## Calculated net spin moment per atom and density of states near the Fermi level for films with (001) faces

Using FLEUR with PW91, net spin moment per atom and density of states near the Fermi level were calculated for 6 films with (001) faces. The table gives the results. Geometries come from an earlier relaxation with PBE.

\begin{tabular}{lrrrr}
\hline
crystal & crystal structure & film & net moment per atom (μB) & DOS within 0.2 eV of the Fermi level (states/eV per atom) \\
\hline
MnP(001) & – & 9 Å, P at the surface & 0.909 & 0.62 \\
Mn3P2Te(001) & – & 9 Å, Te at the surface & 1.015 & 0.63 \\
LaMn2Se3(001) & – & 9 Å, Mn at the surface & 1.575 & 0.45 \\
Co(001) & fcc & 5.3 Å & 1.798 & 1.49 \\
Fe2Ni(001) & I4/mmm & 11.1 Å & 1.988 & 0.94 \\
Fe(001) & bcc & 9.9 Å & 2.483 & 1.19 \\
\hline
\end{tabular}

The density of states near the Fermi level ranges from 0.45 states/eV per atom for LaMn2Se3(001) to 1.49 states/eV per atom for Co(001). The density of states near the Fermi level mostly follows the net spin moment per atom: the larger the one, the higher the other, with some exceptions. Not every pair fits. LaMn2Se3(001) has 1.575 μB for the net spin moment per atom and MnP(001) has 0.909 μB, but the density of states near the Fermi level of LaMn2Se3(001) (0.45 states/eV per atom) is lower than that of MnP(001) (0.62 states/eV per atom). Mean density of states near the Fermi level: 0.57 states/eV per atom for the 3 crystals that contain manganese, 1.21 states/eV per atom for all others.